Here we turn to 10 crystals that contain niobium. Their longitudinal speed of sound, Debye temperature and shear modulus, as calculated with PET-OMAD-S in UPET 0.3.1, are listed in the table that follows.

```
crystal      structure  longitudinal speed of sound (km/s)  elastic Debye temperature (K)  shear modulus (GPa)
Ti3NbSi2Ge2       Pmm2                                 6.4                            469                 73.2
Ta10NbV           C2/m                                 3.7                            172                 27.1
YNb2V4Sn6         C222                                 5.3                            385                 77.5
Nb3AsP2             Cm                                 6.3                            461                 88.1
Nb8CN5            C222                                 7.3                            592                136.9
Zr5Nb2N7          C2/m                                 7.4                            599                127.2
NbAs2             C2/m                                 5.4                            397                 74.3
Nb4CN2          I4/mmm                                 7.1                            556                119.5
TiTa4NbC6           Cm                                 6.4                            542                156.7
Ta2NbGe6          C222                                 5.3                            418                105.4
```

Of the crystals in the table, Zr5Nb2N7 has the highest Debye temperature, 599 K, and Ta10NbV the lowest, 172 K. In most cases, a crystal with a higher Debye temperature also has a higher longitudinal speed of sound, though this should be read as a tendency rather than a strict rule.

Looking closely, Ta2NbGe6 and NbAs2 do not fit the pattern. The Debye temperature is 418 K for Ta2NbGe6 and 397 K for NbAs2, while the longitudinal speed of sound is 5.3 km/s for Ta2NbGe6 and 5.4 km/s for NbAs2, so the longitudinal speed of sound of Ta2NbGe6 is lower. Splitting the table into the 3 crystals that contain nitrogen and those that do not, we find mean values of the Debye temperature of 582 K and 406 K respectively.